**Calculated volume per atom and lattice parameter b for crystals of space group Pc that contain sulfur**

I ran 9 crystals of space group Pc that contain sulfur through VASP 6.6.1 at the PBE level. The table gives their volume per atom and lattice parameter b.

```
crystal,volume per atom (Å³),b (Å)
ZrTiS4,18.9,6.275
HfVS4,18.9,6.086
HfWS4,19.2,6.049
Ru2SnSeS2,18.2,6.094
ZrSnS4,21.6,6.581
GaAgSeS,23.9,8.352
ZrWS4,19.4,6.055
HfSnS4,21.3,6.525
Zn3Cd3Te2Se2S2,27.1,8.544
```

Ru2SnSeS2 has the smallest volume per atom here, 18.2 Å³. At the other end is Zn3Cd3Te2Se2S2, with 27.1 Å³. Crystals with a larger volume per atom mostly have a larger lattice parameter b as well. It's a tendency, not a rule. Compare HfWS4 with Ru2SnSeS2. HfWS4 has a larger volume per atom (19.2 Å³ against 18.2 Å³). Its lattice parameter b, though, is smaller: 6.049 Å against 6.094 Å. Likewise for ZrWS4 and ZrTiS4. For ZrWS4 the volume per atom is 19.4 Å³, for ZrTiS4 it is 18.9 Å³. So ZrWS4 has the larger volume per atom. But the lattice parameter b of ZrWS4 (6.055 Å) is smaller than that of ZrTiS4 (6.275 Å). I split the table. The 3 crystals that contain selenium average 23.1 Å³ in volume per atom. The remaining ones average 19.9 Å³.